**Crystals of three elements, calculated band gaps**

Quantum ESPRESSO calculations with PBE+D3 gave the band gaps of the 16 crystals of three elements tabulated below. The crystal structures were relaxed beforehand with PBE. The mean atomic mass is taken from the formula, not from any calculation.

```
crystal          structure  band gap (eV)  mean atomic mass (u)
InBP2                P-4m2           0.15                    47
Cs3BrCl2             P-6m2           4.36                    92
CsLiS2                P3m1           1.03                    51
Lu2Si2O7              C2/m           4.90                    47
Cu3AuO8               Amm2           0.00                    43
Si2PbN4                 Cc           0.74                    46
In5Sb4P                R3m           0.00                   109
GaIn5N6               P3m1           0.00                    61
AlIn5N6                 R3           0.22                    57
Mg2SeS                P3m1           2.76                    40
SnSiO4                 I-4           3.20                    35
CsRbF2                R-3m           5.40                    64
CsHgF3    cubic perovskite           0.56                    78
Li2BrCl               R-3m           5.01                    32
Ga2PN                 P3m1           0.00                    46
SiSn3O8               P3m1           1.71                    43
```

No clear link between band gap and mean atomic mass appears here. The band gap averages 0.09 eV among the 4 crystals that contain indium and 2.47 eV among the others.